We calculated band gap, mean nearest-neighbour distance and ionisation energy for 9 films that contain sulfur. The method was PBE, and the program was VASP.

| crystal | crystal structure | film | band gap (eV) | mean nearest-neighbour distance (Å) | ionisation energy (eV) |
|---|---|---|---|---|---|
| Y2SO2(11-20) | P-3m1 | 3.8 Å | 2.69 | 2.2304 | 5.00 |
| Mg5Te2S3(100) | I-4m2 | 6.4 Å | 1.92 | 2.5194 | 5.18 |
| Mg2SO(110) | P4/mmm | 19.4 Å | 3.04 | 2.2386 | 5.54 |
| ZnS(10-10) | – | 13 Å, S at the surface | 2.18 | 2.3115 | 6.01 |
| Zn3Cd2SeS4(11-20) | R3m | 4.0 Å | 2.42 | 2.3453 | 6.05 |
| MgCdS2(001) | – | 10 Å, Cd at the surface | 0.37 | 2.6155 | 4.80 |
| Pb2TeS(110) | P4/mmm | 6.3 Å | 0.96 | 2.8675 | 4.49 |
| CuInS2(110) | I-42d | 5.9 Å | 0.94 | 2.3050 | 5.23 |
| ZnBeTeS(11-20) | R3m | 7.8 Å | 1.97 | 2.2530 | 5.32 |

For the band gap, MgCdS2(001) marks the low end of the table and Mg2SO(110) the high end. The mean nearest-neighbour distance and the band gap tend to move in opposite directions. The tendency does not hold for Mg5Te2S3(100) and CuInS2(110). Mg5Te2S3(100) has a larger mean nearest-neighbour distance (2.5194 Å vs. 2.3050 Å). Its band gap is nonetheless larger (1.92 eV vs. 0.94 eV). A further exception is Zn3Cd2SeS4(11-20) compared with ZnBeTeS(11-20). The mean nearest-neighbour distance of Zn3Cd2SeS4(11-20) is larger: 2.3453 Å versus 2.2530 Å. Its band gap is still larger: 2.42 eV versus 1.97 eV. The mean nearest-neighbour distance hardly separates ZnS(10-10) (2.3115 Å) from CuInS2(110) (2.3050 Å). The band gap does, at 2.18 eV and 0.94 eV.